Calculations with rev-vdW-DF2 in VASP gave the density of states near the Fermi level and outward shift of the neighbours of 9 point defects in crystals that contain selenium, which are listed in the table.

| crystal | crystal structure | defect | DOS within 0.4 eV of the Fermi level (states/eV per atom) | mean outward shift of neighbours (Å) |
|---|---|---|---|---|
| Nb2W2Te3Se5 | P3m1 | Se vacancy (site 3 of 5), cell of 35 atoms | 0.46 | −0.117 |
| HfTeSe | P3m1 | Se-on-Te antisite, cell of 27 atoms | 0.21 | −0.033 |
| CrTeSe | P3m1 | Se-on-Te antisite, cell of 27 atoms | 0.54 | −0.086 |
| PtSeS | P3m1 | S-on-Se antisite (site 1 of 3), cell of 36 atoms | 0.21 | −0.034 |
| Sn2TeSe2S | Pm | Sn vacancy (next to 1 S, 3 Se and 2 Te), cell of 23 atoms | 0.30 | −0.147 |
| TaWSe4 | P-6m2 | Se-on-Ta antisite, cell of 24 atoms | 0.22 | 0.121 |
| HfTiSe4 | P-3m1 | Hf vacancy, cell of 23 atoms | 0.52 | −0.026 |
| TiMoTe2Se2 | P3m1 | Te-on-Ti antisite, cell of 24 atoms | 0.37 | 0.246 |
| ZrHfTe2Se2 | P-3m1 | Se vacancy, cell of 23 atoms | 0.49 | 0.109 |

Across the entries, the density of states near the Fermi level and the outward shift of the neighbours varied without a clear pattern between them.